## Crystals of four elements: band gap and effective hole mass

For 7 crystals of four elements, band gap and effective hole mass were calculated with r2SCAN using VASP. The results are tabulated below. All structures had been relaxed with PBE before these calculations. Mean atomic masses are taken from the formulas, not from the calculations.

| crystal | mean atomic mass (u) | band gap (eV) | hole mass (mₑ) |
|---|---|---|---|
| ZrHfGe2O8 (I-4m2) | 45.2 | 4.61 | 2.37 |
| LaTa2AlO8 (P2) | 54.6 | 4.03 | 2.23 |
| LaLuGa2O6 (P4/mmm) | 54.9 | 3.62 | 0.89 |
| HfTiPb2O6 (Fm-3m) | 73.7 | 2.81 | 0.49 |
| Zn2Cd3SeS4 (R3m) | 67.5 | 1.06 | 0.45 |
| KHfAsCl2 (P-6m2) | 72.7 | 0.83 | 1.98 |
| Al2In3Sb3P2 (Imm2) | 82.6 | 0.47 | 0.12 |

Of the crystals listed, ZrHfGe2O8 has the largest band gap (4.61 eV) and Al2In3Sb3P2 the smallest band gap (0.47 eV). Crystals with a larger band gap mostly have a lower mean atomic mass. An exception: the band gap of HfTiPb2O6 is larger than that of Zn2Cd3SeS4 (2.81 eV against 1.06 eV), whereas its mean atomic mass is higher (73.7 u against 67.5 u). The mean band gap is 3.77 eV for the 4 crystals that contain oxygen and 0.79 eV for the remainder.